Calculated ionisation energy and mean nearest-neighbour distance for films with (110) faces that contain bismuth

The following table gives ionisation energy and mean nearest-neighbour distance for 11 films with (110) faces that contain bismuth, as calculated by the unnamed code at the r2SCAN level.

```
crystal	crystal structure	film	ionisation energy (eV)	mean nearest-neighbour distance (Å)
YNiBi(110)	half-Heusler	9.0 Å	3.5	2.6625
Ba2FeBiO6(110)	Fm-3m	5.8 Å	5.5	1.9972
Cd2Ge2BiAs3(110)	–	8 Å, Bi at the surface	4.6	2.5044
GaBi(110)	–	11 Å, Bi at the surface	4.1	2.7335
LaNiBi(110)	half-Heusler	9.4 Å	3.4	2.6271
TlBi(110)	zinc blende	4.8 Å	4.4	2.9578
Bi2SeO6(110)	Ccce	5.3 Å	6.6	1.8633
CdSiBi2(110)	I-42d	6.9 Å	4.5	2.7113
LiMgBi(110)	half-Heusler	6.9 Å	3.3	2.7365
ZrCoBi(110)	half-Heusler	8.8 Å	4.1	2.5335
Na3Bi(110)	Fm-3m	10.8 Å	3.3	3.1605
```

Mean nearest-neighbour distance and ionisation energy tend to move in opposite directions across the table. TlBi(110) departs from the tendency relative to LaNiBi(110): mean nearest-neighbour distance 2.9578 Å against 2.6271 Å, ionisation energy 4.4 eV against 3.4 eV. Its ionisation energy is thus higher although its mean nearest-neighbour distance is larger.